The table below lists the maximum shift of a host atom, gap between filled and empty levels and defect formation energy of 15 point defects in crystals that contain sulfur, which I calculated with PBE in VASP.

| crystal | crystal structure | defect | max. shift of a host atom (Å) | gap between filled and empty levels (eV) | defect formation energy (eV) |
|---|---|---|---|---|---|
| CdHgSeS | R3m | Cd interstitial, cell of 29 atoms | 3.051 | 0.37 | 1.039 |
| Sc4Se3S3 | – | Sc vacancy (site 2 of 2), sheet, cell of 19 atoms | 1.825 | 0.00 | 6.044 |
| ZnHg2S3 | P3m1 | Hg interstitial, cell of 25 atoms | 1.575 | 0.17 | 2.231 |
| NaLuS2 | R-3m | S interstitial, cell of 29 atoms | 1.029 | 2.27 | 1.758 |
| Sr4Se3S | Pm-3m | S interstitial, cell of 33 atoms | 1.008 | 2.24 | 0.929 |
| Cd2SeS | R3m | Se vacancy, cell of 27 atoms | 0.637 | 1.31 | 2.410 |
| Tl2SnAs2S6 | P-3 | Tl vacancy, cell of 32 atoms | 0.379 | 0.00 | 1.647 |
| ZnCd4Te3S2 | R3m | S-on-Te antisite (next to 3 Cd and 1 Zn), cell of 30 atoms | 0.270 | 0.10 | -0.530 |
| AlInS3 | R3c | H interstitial, cell of 31 atoms | 0.238 | 0.00 | 1.387 |
| WSeS | – | S-on-W antisite, sheet, cell of 36 atoms | 0.186 | 0.08 | 6.080 |
| Zn2SeS | P-4m2 | Zn interstitial, cell of 33 atoms | 0.122 | 0.00 | 3.109 |
| SnS2 | – | S-on-Sn antisite, sheet, cell of 36 atoms | 0.119 | 1.49 | 3.543 |
| ReTeS | F-43m | Te vacancy, cell of 23 atoms | 0.089 | 0.00 | 2.224 |
| CaS | I4/mmm | H interstitial, −1.5% biaxial strain in the (001) plane, cell of 33 atoms | 0.069 | 0.56 | 2.076 |
| Sn2SeS3 | Ima2 | S-on-Se antisite, cell of 24 atoms | 0.024 | 0.88 | -0.077 |

I can make out no clear relation between gap between filled and empty levels and maximum shift of a host atom in this table. The defects are neutral, and their energies are for atoms exchanged with the pure elements.